**Volumes per atom across a set of crystals that contain antimony**

The table below lists the volumes per atom of 17 crystals that contain antimony, which I calculated with MACE-MPA-0 in MACE 0.3.16. The mean atomic mass was derived from the formula rather than from the runs.

```
crystal       structure  mean atomic mass (u)  volume per atom (Å³)
Cu8SbAs3           Amm2                    71                 14.97
Cu2AgSb            P3m1                    89                 17.76
Ga6InSb7           Imm2                    99                 30.66
Mn3Ni3SbP2          P-6                    58                 12.87
AlIn3SbP3          Pmm2                    73                 27.14
AgSbO3              R-3                    56                 14.31
K2CuSbI6          Fm-3m                   102                 40.67
Ag3SbO4           P-43n                    64                 16.01
NiSb          rock salt                    90                 18.47
Al2GaInSb3As         Pm                    85                 29.63
Sr2GaSbO6         Fm-3m                    46                 12.73
GaNi2Sb          Pmn2_1                    77                 15.55
GaSbP2             P3m1                    63                 26.53
GaIn3SbAs3          R3m                    95                 29.74
Zn2Ge2Sb3P           C2                    84                 26.74
Ga4Sb2AsP          Ama2                    79                 25.65
BaCaYSbO6         F-43m                    48                 14.97
```

There was a general tendency for a larger volume per atom to go with a higher mean atomic mass. One exception was AlIn3SbP3: its volume per atom was larger than that of Cu2AgSb (27.14 Å³ against 17.76 Å³), yet its mean atomic mass was lower (73 u against 89 u). Taking only the 4 crystals that contain oxygen, I got a mean volume per atom of 14.51 Å³. The others gave a mean of 24.34 Å³.